Maximum atomic spin moment, maximum gap near the Fermi level and substitution energy for a set of point defects in crystals that contain vanadium

For each of 7 point defects in crystals that contain vanadium, the table gives maximum atomic spin moment, maximum gap near the Fermi level and substitution energy. Values are results of PBEsol calculations carried out with GPAW.

| crystal | crystal structure | defect | max. spin moment of an atom (μB) | max. gap near the Fermi level (eV) | substitution energy (eV) |
|---|---|---|---|---|---|
| RbVF3 | cubic perovskite | Sn-doped, cell of 40 atoms | 2.529 | 1.05 | 1.7 |
| VCu3Se4 | P-43m | Zn-doped, cell of 32 atoms | 0.522 | 0.54 | 0.2 |
| VF2 | P4_2/mnm | H-doped, +0.5% biaxial strain in the (001) plane, cell of 24 atoms | 2.583 | 0.44 | 4.1 |
| VPbO3 | P4mm | H-doped, cell of 30 atoms | 1.577 | 1.28 | 3.7 |
| VTl3Se4 | I-43m | I-doped, cell of 32 atoms | 0.844 | 1.27 | 0.4 |
| ZrVF6 | Fm-3m | W-doped, cell of 32 atoms | 2.458 | 0.42 | 5.6 |
| Li2VCuS4 | P-42m | Mo-doped, cell of 32 atoms | 0.511 | 1.13 | 1.6 |

In general, the maximum atomic spin moment is larger where the substitution energy is higher. The relation is a tendency, not a rule. The tendency does not hold for H-doped VPbO3 compared with Sn-doped RbVF3. With a higher substitution energy (3.7 eV, against 1.7 eV for Sn-doped RbVF3), H-doped VPbO3 has a smaller maximum atomic spin moment, 1.577 μB against 2.529 μB. H-doped VF2 has the largest maximum atomic spin moment in this set (2.583 μB). The smallest value is that of Mo-doped Li2VCuS4 (0.511 μB). The 3 crystals that contain fluorine have a mean maximum atomic spin moment of 2.523 μB. For the others the mean is 0.863 μB. All defects are treated as neutral, with energies for atoms exchanged with the pure elements.